This step of the workflow collects the lattice parameter c, formation energy and maximum zone-centre phonon frequency without LO shift of 9 crystals of space group P31c, each calculated with PBEsol using the unnamed plane-wave code.

| crystal | c (Å) | formation energy (eV/atom) | max. phonon at Γ, no LO shift (cm⁻¹) |
|---|---|---|---|
| Si3Sb4 | 7.75 | 0.3068 | 339.96 |
| Sn3N4 | 6.59 | 0.2275 | 753.55 |
| Si3N4 | 5.63 | −1.2192 | 1013.12 |
| Si3As4 | 7.26 | 0.1062 | 416.73 |
| Ge3N4 | 5.95 | −0.1583 | 875.61 |
| Ge3As4 | 7.39 | 0.1306 | 262.63 |
| Ge3P4 | 7.10 | 0.1415 | 388.83 |
| Si3P4 | 6.97 | −0.0233 | 523.10 |
| Ge3Sb4 | 7.88 | 0.2036 | 208.35 |

Across most of the table, the crystals with a larger lattice parameter c are the ones with a lower maximum zone-centre phonon frequency without LO shift. This does not hold for Si3Sb4 and Ge3As4. Although Si3Sb4 has the larger lattice parameter c of the two (7.75 Å against 7.39 Å), its maximum zone-centre phonon frequency without LO shift is higher, at 339.96 cm⁻¹ against 262.63 cm⁻¹. In the series Si3N4 5.63 Å, Ge3N4 5.95 Å, Sn3N4 6.59 Å, only one element changes, moving down a group of the periodic table, and the lattice parameter c rises at each step.